**Distance to the site's neighbours and change in volume per atom of point defects in crystals that contain nickel**

The table lists distance to the site's neighbours and change in volume per atom for 11 point defects in crystals that contain nickel. All values were calculated with PET-OMat-S in UPET 0.3.1.

```
crystal     crystal structure                                           defect  mean distance to neighbours (Å)  change in volume (%)
FeNiP                   P-62m                                         16.7% As                           2.3648                  2.45
FeCoNi                   Imm2                       Pt-doped, cell of 27 atoms                           2.5630                  2.03
NiCuAgSn                   Pm                                         12.5% In                           2.9043                  1.90
NiCu9                   P-6m2                                          3.7% Ag                           2.6082                  1.81
BaNiS2                 P4/nmm                                         12.5% Al                           2.3745                  1.35
Ni4CuAuSn2               R-3m                                           25% Fe                           2.7986                  1.30
NiPd2RuGe2              P-4m2                       Au-doped, cell of 24 atoms                           2.9493                  1.14
AlNi                     Cmmm  6.25% Pd, −2% biaxial strain in the (110) plane                           2.5432                  0.83
CoNiGe2                Pmc2_1    25% Fe, +2% biaxial strain in the (100) plane                           2.5783                 −0.25
Rb2ZnNiCl6              P-3m1                        K-doped, cell of 30 atoms                           3.6286                 −0.75
BaNi2As2O8                R-3                        P-doped, cell of 52 atoms                           1.5655                 −0.94
```

Change in volume per atom and distance to the site's neighbours show no clear relation in this table. The change in volume per atom of FeNiP with 16.7% As is the largest here, at 2.45 %. That of P-doped BaNi2As2O8 is the smallest, at −0.94 %.